Calculated density and band gap of crystals of space group Cm

All values below come from PBEsol calculations in VASP 6.6.1 and give the density and band gap of 12 crystals of space group Cm.

```
crystal      density (g/cm³)  band gap (eV)
CoNi2PdSi8              5.21           0.00
GaInBiAs                6.53           0.00
La2Al6AuPt              6.82           0.00
TaNbAs2                10.27           0.00
AlGa2In3Sb6             5.42           0.00
Ti2NbVO8                4.18           0.00
Si7Ge4C                 3.65           0.00
HfVO4                   6.27           0.22
HfGa2MoO8               5.95           1.66
Mg3Zn2Se2S3             3.38           2.21
Al5Ga2InN8              4.62           2.68
Lu2HfSiO7               7.23           4.33
```

At the top in density stands TaNbAs2 with 10.27 g/cm³, at the bottom Mg3Zn2Se2S3 with 3.38 g/cm³. The density and the band gap show no clear relation here.

Whether every crystal listed can be made remains open, since calculations of this kind do not show it. Some exist only on paper.